The degree of spin polarisation near the Fermi level, mean nearest-neighbour distance and net spin moment per atom in this table belong to 6 crystals that contain bismuth and result from calculations with AM05 in SIESTA.

| crystal | structure | degree of spin polarisation (%) | mean nearest-neighbour distance (Å) | net moment per atom (μB) |
|---|---|---|---|---|
| Sc2RuBiO6 | R3 | 94.28 | 2.06 | 0.10 |
| Al2RuBiO6 | R3 | 92.07 | 1.95 | 0.10 |
| Fe2RuBiO6 | R3 | 82.39 | 1.98 | 0.10 |
| CaCoNiBi2 | I-4m2 | 38.60 | 2.74 | 0.19 |
| FeRuBi2O6 | C2/m | 33.13 | 2.03 | 0.48 |
| MnBi | NiAs type | 2.18 | 2.82 | 1.70 |

Sort the table by degree of spin polarisation near the Fermi level, and the net spin moment per atom mostly decreases along it. Sc2RuBiO6 has the highest degree of spin polarisation near the Fermi level in the table, 94.28 %, and MnBi has the lowest, 2.18 %.